### Point defects in crystals that contain tin, computed distance to the site's neighbours and change in volume per atom

This table holds calculated distance to the site's neighbours and change in volume per atom for 9 point defects in crystals that contain tin. The calculations used PBEsol as implemented in VASP.

| crystal | crystal structure | defect | mean distance to neighbours (Å) | change in volume (%) |
|---|---|---|---|---|
| AuSn | NiAs type | 25% Al | 2.77 | -5.2 |
| Cs2SnCl6 | Fm-3m | 12.5% Ba | 3.43 | -3.3 |
| Nb3Sn | Pm-3n | 25% As | 2.84 | -2.3 |
| Sn4PbTe4Se | I4/mmm | 12.5% Sb | 3.10 | -0.8 |
| ZnAg2SnO4 | P-3m1 | 12.5% Mg | 1.97 | 0.4 |
| Cu3Sn | P6_3/mmc | Sb-doped, cell of 24 atoms | 2.75 | 0.5 |
| RuSn2 | I4/mcm | Pt-doped, cell of 24 atoms | 2.83 | 0.7 |
| CdSnO3 | C2/m | 8.33% N | 2.20 | 0.9 |
| SnSiO4 | Pc | 12.5% N | 1.74 | 2.0 |

- A larger distance to the site's neighbours mostly goes with a smaller change in volume per atom in this table.
- One case against the trend: for Sn4PbTe4Se with 12.5% Sb the distance to the site's neighbours is 3.10 Å and the change in volume per atom is -0.8 %, for AuSn with 25% Al the distance to the site's neighbours is 2.77 Å and the change in volume per atom is -5.2 %. The larger distance to the site's neighbours here comes with the larger change in volume per atom.
- AuSn with 25% Al sits at the bottom in change in volume per atom with -5.2 %. SnSiO4 with 12.5% N sits at the top with 2.0 %.
- For AuSn with 25% Al and Sb-doped Cu3Sn the distance to the site's neighbours agrees closely (2.77 Å, 2.75 Å), while the change in volume per atom differs clearly (-5.2 %, 0.5 %).
- Of the listed crystals, 3 contain oxygen. Their mean change in volume per atom is 1.1 %, against -1.7 % for the remainder.